**Calculated maximum shift of a host atom, outward shift of the neighbours and defect formation energy for point defects in crystals that contain chromium**

Here we look at 9 point defects in crystals that contain chromium. Their maximum shift of a host atom, outward shift of the neighbours and defect formation energy were calculated with r2SCAN in VASP 6.6.1 and are given in the table.

```
crystal    crystal structure                                             defect  max. shift of a host atom (Å)  mean outward shift of neighbours (Å)  defect formation energy (eV)
NbCr2MoN2               P4mm  Nb-on-Cr antisite (site 2 of 2), cell of 24 atoms                           0.08                                  0.08                           0.0
CrSiTe3                    –         Si-on-Cr antisite, sheet, cell of 30 atoms                           0.05                                  0.05                           1.8
CrFeO3                   R-3                Fe-on-Cr antisite, cell of 40 atoms                           0.02                                  0.02                           1.8
CrGeTe3                    –                Te vacancy, sheet, cell of 29 atoms                           0.56                                 -0.01                           1.7
Ti3CrN4               P4/mmm  Cr-on-Ti antisite (site 2 of 2), cell of 32 atoms                           0.03                                 -0.02                           2.4
CrAl                  P4/nmm                       Al vacancy, cell of 31 atoms                           0.12                                 -0.03                           2.6
Cr2CdSe4              spinel                       Cd vacancy, cell of 27 atoms                           0.07                                 -0.07                           2.5
CrGaO3                   R3c                        O vacancy, cell of 39 atoms                           0.36                                 -0.08                           5.3
ZnCr2O4             I4_1/amd                        O vacancy, cell of 27 atoms                           0.32                                 -0.10                           5.3
```

- Of the crystals in the table, the Nb-on-Cr antisite in NbCr2MoN2 has the largest outward shift of the neighbours, at 0.08 Å, and the O vacancy in ZnCr2O4 has the smallest outward shift of the neighbours, at -0.10 Å.
- As a rule of thumb for this table, the outward shift of the neighbours is smaller in crystals whose defect formation energy is higher.
- The tendency does not hold everywhere. Compare the Si-on-Cr antisite in CrSiTe3 and the Te vacancy in CrGeTe3: the defect formation energy is 1.8 eV for the Si-on-Cr antisite in CrSiTe3 and 1.7 eV for the Te vacancy in CrGeTe3, while the outward shift of the neighbours is 0.05 Å for the Si-on-Cr antisite in CrSiTe3 and -0.01 Å for the Te vacancy in CrGeTe3, so the outward shift of the neighbours of the Si-on-Cr antisite in CrSiTe3 is larger.
- The mean outward shift of the neighbours is -0.05 Å for the 3 crystals that contain oxygen and 0.00 Å for those that do not.

We treat the defects as neutral and take their energies relative to the pure elements, with which the atoms are exchanged.